Computed refractive indices at 589 nm with excitons for crystals that contain nitrogen

For 8 crystals that contain nitrogen, the refractive indices at 589 nm with excitons were obtained from HSE06+BSE calculations in VASP 6.6.1 and are collected in the following table. Prior to these calculations, all structures were relaxed at the HSE06 level. Unlike the other columns, the mean atomic mass is determined by the composition alone and was not calculated.

```
crystal  structure  refractive index at 589 nm, with excitons  mean atomic mass (u)
BeCN2        I-42d                                        2.2                  12.3
CN            Pnnm                                        2.2                  13.0
Si3N4         P31c                                        2.1                  20.0
ScAlN2        Cmmm                                        2.4                  25.0
Sc3AlN4       Amm2                                        2.5                  27.2
ZnSiN2      Pna2_1                                        2.3                  30.4
Ga3BN4       P-43m                                        2.4                  34.5
ScGa3N4      P-43m                                        2.5                  38.8
```

The mean refractive index at 589 nm with excitons amounts to 2.5 for the 3 crystals that contain scandium and to 2.2 for the others. Crystals with a higher refractive index at 589 nm with excitons tend to have a higher mean atomic mass as well. A deviation is observed for Sc3AlN4 compared with Ga3BN4. Its refractive index at 589 nm with excitons is higher (2.5 against 2.4), but its mean atomic mass (27.2 u) is lower than that of Ga3BN4 (34.5 u).